Computed minimum direct gap and energy above the bulk for sheets that contain indium

Below are the minimum direct gap and energy above the bulk of 19 sheets that contain indium. All values come from calculations with PBE+D3(BJ) in GPAW.

| crystal | form | minimum direct gap (eV) | energy above the bulk (J/m²) |
|---|---|---|---|
| YInTe2Cl2 | 2 layers | 1.46 | 0.226 |
| InTeI | single layer | 1.99 | 0.243 |
| Ga2In2TeS3 | single layer | 1.16 | 0.256 |
| InCuP2Se6 | 2 layers | 0.81 | 0.299 |
| Ga2In2Se3S | single layer | 1.87 | 0.299 |
| In8Se5S3 | single layer | 1.81 | 0.301 |
| Ga5InSe4S2 | 2 layers | 1.59 | 0.304 |
| Ga5InSe6 | 2 layers | 1.42 | 0.306 |
| Ga2In4TeSe5 | single layer | 1.14 | 0.312 |
| GaIn3Te4 | single layer | 1.51 | 0.317 |
| Ga5InTe6 | 2 layers | 1.23 | 0.321 |
| AlGa2In3Se3S3 | 3 layers | 0.64 | 0.330 |
| NbInP2Br2 | 2 layers | 0.64 | 0.350 |
| InBi2SbS6 | single layer | 1.58 | 0.378 |
| In2Sb2Te3Se3 | single layer | 0.85 | 0.418 |
| InSb3Te3Se3 | single layer | 0.83 | 0.437 |
| InBiSb4Te9 | single layer | 0.79 | 0.455 |
| Al2GaInSe6 | 2 layers | 0.56 | 0.461 |
| InSb3Te4Se2 | single layer | 0.70 | 0.481 |

Among these crystals, InTeI has the largest minimum direct gap, at 1.99 eV, while Al2GaInSe6 has the smallest, at 0.56 eV. In general, a higher energy above the bulk goes with a smaller minimum direct gap in this table. Compare InBi2SbS6 and InCuP2Se6. Although the energy above the bulk of InBi2SbS6 is higher (0.378 J/m² against 0.299 J/m²), its minimum direct gap (1.58 eV) is larger than the 0.81 eV of InCuP2Se6. Although the energy above the bulk of InCuP2Se6 (0.299 J/m²) is close to that of In8Se5S3 (0.301 J/m²), the minimum direct gaps are clearly apart, 0.81 eV and 1.81 eV.